With r2SCAN in the unnamed code, we calculate the band gap, surface energy and electron affinity of 11 films that contain gallium and list them below.

```
crystal             crystal structure    film  band gap (eV)  surface energy (J/m²)  electron affinity (eV)
GaBiTeO6(11-20)                  P312  10.4 Å          2.574                    1.2                   4.736
Sr2GaSbO6(100)                   I4/m   5.5 Å          2.513                    1.1                   2.930
GaAlP2(11-20)                    P3m1   3.8 Å          2.373                    0.7                   3.715
Al2Ga2GeO8(001)                  C2/m   7.6 Å          2.001                    1.4                   4.979
InGaZnO4(11-20)                   R3m   4.9 Å          1.556                    1.4                   4.383
Al2Ga2InSb5(11-20)                R3m   4.4 Å          1.462                    0.4                   3.709
AlGaIn3Sb5(11-20)                 R3m   4.5 Å          1.393                    0.4                   3.709
GaInSb2(100)                   Pmn2_1   4.5 Å          1.256                    0.4                   3.794
GaInO3(001)                      C2/m   5.9 Å          1.250                    1.4                   5.619
Al4GaSb5(11-20)                   R3m   8.7 Å          0.999                    0.6                   4.047
ScAl3Ga2N6(010)                  C2/m  13.4 Å          0.839                    3.0                   4.246
```

Crystals with a higher surface energy mostly have a larger electron affinity as well. Compare Sr2GaSbO6(100) and GaInSb2(100). The surface energy of Sr2GaSbO6(100) is higher, 1.1 J/m² against 0.4 J/m², but its electron affinity is smaller: 2.930 eV against 3.794 eV. If we take the 5 crystals that contain antimony, their surface energy averages 0.6 J/m². The rest average 1.5 J/m².